## Crystals with the spinel structure: lattice parameter a and density

Listed below are 7 crystals with the spinel structure together with their lattice parameter a and density, as calculated in tblite 0.8.0 at the GFN1-xTB level. Bear in mind that the mean atomic mass is a property of the formula alone and not an output of the calculations.

```
crystal    a (Å)  density (g/cm³)  mean atomic mass (u)
ZrSi2N4    8.319              4.7                  29.1
MgGa2O4    8.516              4.9                  32.5
Ti2CuS4   10.001              3.8                  41.1
Ga2CdO4    8.828              6.1                  45.1
LiTi2Se4  10.366              5.0                  59.8
Zr2CuSe4  10.932              5.7                  80.3
Zr2AuSe4  11.066              6.8                  99.3
```

As a general trend, a crystal with a larger lattice parameter a tends to have a higher mean atomic mass too. Compare Ti2CuS4 with Ga2CdO4. The lattice parameter a is 10.001 Å for Ti2CuS4 and 8.828 Å for Ga2CdO4, so Ti2CuS4 has the larger lattice parameter a, but its mean atomic mass is lower: 41.1 u against 45.1 u. Of the crystals listed, Zr2AuSe4 has the largest lattice parameter a (11.066 Å) and ZrSi2N4 the smallest (8.319 Å).